Density of states at the Fermi level and volume per atom for a set of crystals of three elements

Listed are 7 crystals of three elements together with their density of states at the Fermi level and volume per atom. The numbers come from calculations with vdW-DF-cx, run in SIESTA.

| crystal | DOS at the Fermi level (states/eV per atom) | volume per atom (Å³) |
|---|---|---|
| AgAuPd2 (C2/m) | 0.53 | 15.80 |
| MoSiC2 (P-4m2) | 0.67 | 11.88 |
| PtSeS (P3m1) | 0.12 | 19.23 |
| VRuO4 (Cmmm) | 0.61 | 10.00 |
| Cu6PdPt (Fm-3m) | 0.37 | 12.39 |
| Pd2BiSb (P-6m2) | 0.47 | 21.83 |
| NiPdSi (half-Heusler) | 0.58 | 14.33 |

- At 0.67 states/eV per atom, MoSiC2 tops the table in density of states at the Fermi level, while PtSeS sits at the bottom with 0.12 states/eV per atom.
- Looking down the table, you will see that a lower density of states at the Fermi level mostly comes with a larger volume per atom, although not in every case.
- There are exceptions, AgAuPd2 among them. Its volume per atom (15.80 Å³) is larger than that of Cu6PdPt (12.39 Å³), while its density of states at the Fermi level (0.53 states/eV per atom) is higher than that of Cu6PdPt (0.37 states/eV per atom).